### Effective hole mass, effective electron mass and band gap for crystals of three elements

The table lists the effective hole mass, effective electron mass and band gap of 9 crystals of three elements, calculated with GLLB-SC in GPAW. Structures: relaxed with r2SCAN before these calculations.

```json
[
  {"crystal": "GeC3O8", "structure": "C2", "hole mass (mₑ)": 2.300, "electron mass (mₑ)": 1.0, "band gap (eV)": 7.1},
  {"crystal": "BaAsH", "structure": "R3m", "hole mass (mₑ)": 0.356, "electron mass (mₑ)": 0.5, "band gap (eV)": 1.8},
  {"crystal": "Cu4ICl3", "structure": "P-43m", "hole mass (mₑ)": 0.774, "electron mass (mₑ)": 0.3, "band gap (eV)": 2.3},
  {"crystal": "ZnGeN2", "structure": "Pna2_1", "hole mass (mₑ)": 0.491, "electron mass (mₑ)": 0.2, "band gap (eV)": 3.1},
  {"crystal": "ZnSnN2", "structure": "Pna2_1", "hole mass (mₑ)": 0.257, "electron mass (mₑ)": 0.1, "band gap (eV)": 0.9},
  {"crystal": "TaVO5", "structure": "Pmm2", "hole mass (mₑ)": 3.024, "electron mass (mₑ)": 2.6, "band gap (eV)": 2.2},
  {"crystal": "Tl3Se3N", "structure": "R3m", "hole mass (mₑ)": 0.689, "electron mass (mₑ)": 0.3, "band gap (eV)": 0.5},
  {"crystal": "CsTlF3", "structure": "Fm-3m", "hole mass (mₑ)": 1.011, "electron mass (mₑ)": 0.8, "band gap (eV)": 3.5},
  {"crystal": "NaInTe2", "structure": "I4/mcm", "hole mass (mₑ)": 0.553, "electron mass (mₑ)": 0.3, "band gap (eV)": 1.5}
]
```

The effective electron mass tends to be larger where the effective hole mass is larger. This does not hold for Cu4ICl3 and BaAsH. The effective hole mass of Cu4ICl3, 0.774 mₑ, exceeds the 0.356 mₑ of BaAsH, but the effective electron mass of Cu4ICl3 is smaller: 0.3 mₑ against 0.5 mₑ. Range of the effective hole mass: from 0.257 mₑ for ZnSnN2 to 3.024 mₑ for TaVO5. The 3 crystals that contain nitrogen have a mean effective hole mass of 0.479 mₑ, the others one of 1.336 mₑ.